The mean nearest-neighbour distance, formation energy and density listed here for 15 crystals that contain silver are calculated values (vdW-DF-cx, SIESTA 5.4.2).

```
crystal,structure,mean nearest-neighbour distance (Å),formation energy (eV/atom),density (g/cm³)
YAgW2O8,C2/m,1.9218,-2.46,7.6
LaAgW2O8,C2/m,1.9373,-2.43,7.5
Rb3Cr2AgO8,P-3m1,1.9698,-2.00,4.1
GaAgO2,Cmmm,1.9878,-1.14,5.9
Ta2CuAgS4,P3m1,2.3806,-0.98,8.1
TaAgS2,P6_3mc,2.4529,-0.97,8.3
TaAgS3,R3c,2.3552,-0.79,6.5
Ag3SBr,R3,2.5753,-0.23,6.6
CuAgPdSn,Pm,2.7432,-0.14,10.1
AgSi2P3,Imm2,2.2845,-0.08,3.6
Al3Cu3Ag2,C2/m,2.5527,-0.07,7.1
Ag5Au4Sn3,P3m1,2.8925,-0.07,12.2
InAg9AuSb,Pm,2.8938,-0.01,10.7
CoAgAs4,P2_1/c,2.3880,0.01,7.2
Ni3Ag3Sn2,Amm2,2.6662,0.10,9.8
```

- The largest mean nearest-neighbour distance belongs to InAg9AuSb, at 2.8938 Å, and the smallest mean nearest-neighbour distance to YAgW2O8, at 1.9218 Å.
- In this table, a higher formation energy usually comes with a larger mean nearest-neighbour distance.
- The tendency fails for CoAgAs4 compared with CuAgPdSn. Its formation energy is higher (0.01 eV/atom against -0.14 eV/atom), but its mean nearest-neighbour distance is smaller (2.3880 Å against 2.7432 Å).
- The same deviation occurs for AgSi2P3 and TaAgS2. With -0.08 eV/atom against -0.97 eV/atom, AgSi2P3 has the higher formation energy, yet its mean nearest-neighbour distance of 2.2845 Å is smaller than the 2.4529 Å of TaAgS2.